Listed here are 9 crystals of four elements with their transverse speed of sound, minimum direct gap and effective electron mass, calculated at the PBEsol level using the unnamed code.

| crystal | structure | transverse speed of sound (km/s) | minimum direct gap (eV) | electron mass (mₑ) |
|---|---|---|---|---|
| Mg2Zn5Te6S | R3m | 1.91 | 0.72 | 0.167 |
| MgSc2GeO6 | P2_1/c | 4.43 | 4.45 | 1.562 |
| Mg2SiGeN4 | I-4 | 4.77 | 3.48 | 0.353 |
| RbLuAsI | R3m | 1.67 | 1.99 | 0.704 |
| ZnAlNO | Pca2_1 | 4.05 | 2.22 | 0.281 |
| ZnAlCuSe3 | Cm | 2.40 | 0.56 | 0.095 |
| Ba2AlSbO6 | P4/mmm | 3.98 | 0.87 | 0.233 |
| Na2La2Si3O10 | I4/mmm | 4.16 | 3.63 | 0.434 |
| LaGa2Ag3O6 | C2/m | 2.33 | 1.05 | 0.396 |

The table shows a general trend of larger minimum direct gaps in crystals with higher transverse speeds of sound. ZnAlCuSe3 does not fit this tendency: its transverse speed of sound is higher than that of RbLuAsI (2.40 km/s against 1.67 km/s), yet its minimum direct gap is smaller (0.56 eV against 1.99 eV). Averaged over the 5 crystals that contain oxygen, the transverse speed of sound is 3.79 km/s. For the rest of the table, the mean is 2.69 km/s.